# Results on maximum atomic spin moment and maximum atomic orbital moment for crystals of four elements

Calculations with VASP at the PBEsol+SOC level have now been completed for 8 crystals of four elements, and the table gives their maximum atomic spin moment and maximum atomic orbital moment. Before these calculations, all structures were relaxed with PBEsol. The mean atomic mass is not a calculated result but follows from the formula. Some of these crystals exist only on paper, and calculations like these do not tell whether all of them can be made.

| crystal | structure | max. spin moment of an atom (μB) | max. orbital moment of an atom (μB) | mean atomic mass (u) |
|---|---|---|---|---|
| TaFePb2O6 | I4/m | 3.984 | 0.02 | 75 |
| SrMnSeO6 | P312 | 2.612 | 0.02 | 35 |
| Mn2FeC6N6 | P-31m | 4.359 | 0.00 | 21 |
| FeCoPtMo | P4/nmm | 2.610 | 0.06 | 101 |
| AlCoCuRu | P4mm | 1.021 | 0.07 | 63 |
| GdBi2ClO4 | P4/mmm | 6.733 | 0.02 | 84 |
| Fe6SiGeB | P-6 | 2.196 | 0.05 | 50 |
| SrMnWO6 | P312 | 2.700 | 0.02 | 47 |

With some exceptions, the crystals whose maximum atomic spin moment is larger show a smaller maximum atomic orbital moment. The trend does not hold for FeCoPtMo and Fe6SiGeB. Although FeCoPtMo has the larger maximum atomic spin moment (2.610 μB against 2.196 μB), its maximum atomic orbital moment is larger: 0.06 μB against 0.05 μB. Similar maximum atomic spin moments do not mean similar maximum atomic orbital moments, as SrMnSeO6 and FeCoPtMo show with 2.612 μB and 2.610 μB against 0.02 μB and 0.06 μB.